### Electron affinity, ionisation energy and minimum direct gap for a set of films with (11-20) faces

The following 8 films with (11-20) faces were calculated with PBEsol in VASP, and the table gives their electron affinity, ionisation energy and minimum direct gap.

| crystal | crystal structure | film | electron affinity (eV) | ionisation energy (eV) | minimum direct gap (eV) |
|---|---|---|---|---|---|
| Ga2AsN(11-20) | P3m1 | 9.0 Å | 4.5 | 4.7 | 0.2 |
| Si2GeC(11-20) | P6_3mc | 8.6 Å | 4.3 | 4.5 | 0.2 |
| MgZn3O4(11-20) | R3m | 8.1 Å | 4.2 | 5.8 | 1.6 |
| AlBSb2(11-20) | R3m | 4.0 Å | 4.1 | 5.2 | 1.1 |
| Cd5Te4Se(11-20) | R3m | 9.1 Å | 4.0 | 5.4 | 1.4 |
| Hg5Ge3Pb2S5(11-20) | – | 9 Å, Pb at the surface | 3.6 | 4.2 | 0.9 |
| Na2YBiS4(11-20) | – | 8 Å, Y at the surface | 2.4 | 5.0 | 2.8 |
| LaCuO2(11-20) | R-3m | 9.5 Å | 1.6 | 3.4 | 1.9 |

In general, the electron affinity is smaller where the minimum direct gap is larger. The relation is a tendency, not a rule. The tendency does not hold for MgZn3O4(11-20) compared with Hg5Ge3Pb2S5(11-20). With a larger minimum direct gap (1.6 eV, against 0.9 eV for Hg5Ge3Pb2S5(11-20)), MgZn3O4(11-20) has a larger electron affinity, 4.2 eV against 3.6 eV.